Band gap and lattice parameter a for a set of crystals of space group I4mm that contain lead

Listed are 7 crystals of space group I4mm that contain lead together with their band gap and lattice parameter a. The values were calculated in the unnamed plane-wave code with PBE.

| crystal | band gap (eV) | a (Å) |
|---|---|---|
| NbAlPb2O6 | 2.598 | 5.59 |
| ZrTiPb2O6 | 2.391 | 5.62 |
| HfTiPb2O6 | 2.336 | 5.70 |
| BaTi2PbO6 | 2.174 | 5.49 |
| Sn4PbTe4Se | 0.200 | 4.52 |
| LaNi2SnPb | 0.000 | 4.55 |
| LaNi2SiPb | 0.000 | 4.30 |

In general, a larger lattice parameter a goes together with a larger band gap in this set, although the relation is not strict. One departure from this pattern concerns HfTiPb2O6 and NbAlPb2O6. The lattice parameter a of HfTiPb2O6 is larger (5.70 Å against 5.59 Å), while its band gap is smaller (2.336 eV against 2.598 eV).